**Computed effective electron mass and effective hole mass of crystals that contain selenium**

The table below lists the effective electron mass and effective hole mass of 11 crystals that contain selenium. I calculated all values with LDA in GPAW with local orbitals. The geometries were fixed in advance by a relaxation with r2SCAN+rVV10, and these calculations used them as they were.

```
crystal,electron mass (mₑ),hole mass (mₑ)
Ge3SnTeSe3 (Pm),0.41,0.356
GeSnSe2 (Pm),0.30,0.333
Ge5Sn3Se8 (Cm),0.27,0.435
Pb4TeSe2S (Pm),0.26,0.184
Sn2SeS (Pmc2_1),0.23,0.858
Sc2Ge2Se5 (P-3m1),0.23,1.038
GeSn3Se4 (Cmc2_1),0.23,0.364
Sn4Se3S (Pm),0.21,0.358
SnPbSeS (Amm2),0.21,0.130
Ge4Te2SeS (Pm),0.21,0.503
Ge2Bi2Se5 (P-3m1),0.15,0.207
```

As far as this table goes, the effective electron mass does not follow the effective hole mass in any recognisable way. I find almost the same effective hole mass for Ge3SnTeSe3 and Sn4Se3S, 0.356 mₑ against 0.358 mₑ, while the effective electron mass differs clearly: 0.41 mₑ against 0.21 mₑ.